Listed here are ionisation energy and electron affinity for 10 films with (0001) faces. They were obtained from calculations with VASP at the r2SCAN level. Geometry relaxation had been carried out with PBE and was not repeated here.

```
crystal	crystal structure	film	ionisation energy (eV)	electron affinity (eV)
Ge3F(0001)	–	10 Å, H-capped, F at the surface	7.337	7.20
Sn3N4(0001)	P6_3/m	5.2 Å	5.798	5.73
Ge4Br(0001)	–	13 Å, H-capped, Br at the surface	5.606	5.45
In2O3(0001)	R-3c	9.8 Å	6.697	4.90
GeSn(0001)	R-3m	14.4 Å, H-capped	4.645	4.54
Si3N4(0001)	P6_3/m	7.3 Å	6.001	3.71
Lu2O3(0001)	P-3m1	5.8 Å	6.967	2.70
MgO(0001)	P6_3/mmc	8.5 Å	5.825	1.90
Al2O3(0001)	R-3c	8.8 Å	6.888	1.40
MgSiO3(0001)	R-3	9.2 Å	5.405	0.68
```

In these data the ionisation energy is not a useful indicator of the electron affinity. The 5 crystals that contain oxygen have a mean electron affinity of 2.32 eV. For the others the mean is 5.33 eV.